The table below lists the band gap and formation energy of 6 crystals of space group Ama2, as calculated with PBE in GPAW. Unlike the other columns, the mean atomic mass derives from the chemical formula alone.

| crystal | band gap (eV) | mean atomic mass (u) | formation energy (eV/atom) |
|---|---|---|---|
| NbV2Ga | 0.0 | 66.13 | -0.145 |
| NbV2Al | 0.0 | 55.44 | -0.129 |
| NbV2In | 0.0 | 77.40 | 0.098 |
| SnPb2Te4 | 0.6 | 149.07 | -0.233 |
| ZnAl2Se4 | 1.6 | 62.18 | -0.813 |
| MgZnO2 | 1.9 | 30.42 | -2.004 |

The data indicate that band gap and formation energy tend to move in opposite directions. A larger band gap is mostly accompanied by a lower formation energy. A mean band gap of 0.0 eV is obtained for the 3 crystals that contain niobium, against 1.4 eV for all others.